**Maximum atomic spin moments for crystals that contain iridium: calculated values**

For 17 crystals that contain iridium, we calculated maximum atomic spin moments with r2SCAN as implemented in VASP, and the results are collected below. The geometries come from an earlier relaxation with PBE. The mean atomic mass in the table is not a calculated result: it follows directly from the chemical formula.

| crystal | structure | mean atomic mass (u) | max. spin moment of an atom (μB) |
|---|---|---|---|
| Mn9Ag2IrN3 | P-3m1 | 62.96 | 3.60 |
| BaMnIrAs2 | I-4m2 | 106.87 | 3.54 |
| Mn3IrN | Pm-3m | 74.21 | 3.34 |
| Mn3Al3IrSn | P-6m2 | 69.59 | 3.32 |
| FeIr3 | Cu3Au type | 158.13 | 3.26 |
| Mn3IrC | P-4m2 | 73.81 | 3.05 |
| Co2Ir | I4/mcm | 103.36 | 2.06 |
| Co3Ir | P-6m2 | 92.25 | 1.97 |
| Co6AgIr | P-6m2 | 81.71 | 1.97 |
| Co3Ir | P6_3/mmc | 92.25 | 1.96 |
| CoIrMo6 | Pm-3 | 103.36 | 1.85 |
| K4IrRuO6 | C2 | 45.47 | 1.59 |
| AlCo2Ir | P4/mmm | 84.27 | 1.47 |
| Ta3Ir4MoSi4 | Pm | 126.67 | 0.71 |
| LiAg3Ir2O6 | C2/m | 67.58 | 0.61 |
| Sr2IrS2O2 | Imm2 | 66.23 | 0.57 |
| IrWO5 | Amm2 | 65.15 | 0.00 |

There is no obvious pattern linking the maximum atomic spin moment to the mean atomic mass in these results.